For each of 9 point defects in crystals that contain lithium, the table shows the maximum shift of a host atom, maximum atomic spin moment and maximum gap near the Fermi level. These figures were computed with PBEsol, using GPAW.

```json
[
  {"crystal": "LiSrH3", "crystal structure": "cubic perovskite", "defect": "H vacancy, cell of 39 atoms", "max. shift of a host atom (Å)": 0.036, "max. spin moment of an atom (μB)": 0.03, "max. gap near the Fermi level (eV)": 0.90},
  {"crystal": "LiH", "crystal structure": "R-3m", "defect": "H vacancy, −2.4% biaxial strain in the (111) plane, cell of 53 atoms", "max. shift of a host atom (Å)": 0.044, "max. spin moment of an atom (μB)": 0.03, "max. gap near the Fermi level (eV)": 1.65},
  {"crystal": "BaLiH3", "crystal structure": "cubic perovskite", "defect": "H vacancy, cell of 39 atoms", "max. shift of a host atom (Å)": 0.059, "max. spin moment of an atom (μB)": 0.02, "max. gap near the Fermi level (eV)": 1.20},
  {"crystal": "LiBr", "crystal structure": "wurtzite", "defect": "Li vacancy, cell of 35 atoms", "max. shift of a host atom (Å)": 0.063, "max. spin moment of an atom (μB)": 0.13, "max. gap near the Fermi level (eV)": 4.72},
  {"crystal": "BaLi4P2", "crystal structure": "I4_1/amd", "defect": "Ba vacancy, cell of 27 atoms", "max. shift of a host atom (Å)": 0.287, "max. spin moment of an atom (μB)": 0.12, "max. gap near the Fermi level (eV)": 1.09},
  {"crystal": "Li5TiP3", "crystal structure": "C2/c", "defect": "Ti vacancy, cell of 35 atoms", "max. shift of a host atom (Å)": 0.602, "max. spin moment of an atom (μB)": 0.26, "max. gap near the Fermi level (eV)": 0.90},
  {"crystal": "Li4PbSe2I2", "crystal structure": "P4/mmm", "defect": "Pb-on-Se antisite, cell of 36 atoms", "max. shift of a host atom (Å)": 1.332, "max. spin moment of an atom (μB)": 0.33, "max. gap near the Fermi level (eV)": 0.44},
  {"crystal": "LiAlS2", "crystal structure": "R3m", "defect": "Al vacancy, cell of 27 atoms", "max. shift of a host atom (Å)": 1.719, "max. spin moment of an atom (μB)": 0.25, "max. gap near the Fermi level (eV)": 1.26},
  {"crystal": "LiGaS2", "crystal structure": "Pna2_1", "defect": "Li-on-S antisite (site 1 of 2), cell of 32 atoms", "max. shift of a host atom (Å)": 2.251, "max. spin moment of an atom (μB)": 0.14, "max. gap near the Fermi level (eV)": 1.51}
]
```

At one end of the maximum shift of a host atom column stands the Li-on-S antisite in LiGaS2 with 2.251 Å. At the other end stands the H vacancy in LiSrH3 with 0.036 Å. Crystals with a larger maximum shift of a host atom tend to have a larger maximum atomic spin moment as well. Not every crystal fits. The Li-on-S antisite in LiGaS2 has the larger maximum shift of a host atom (2.251 Å, against 0.602 Å for the Ti vacancy in Li5TiP3) but the smaller maximum atomic spin moment (0.14 μB, against 0.26 μB). Crystals that contain hydrogen, 3 in all, average 0.046 Å in maximum shift of a host atom, against 1.042 Å for the rest.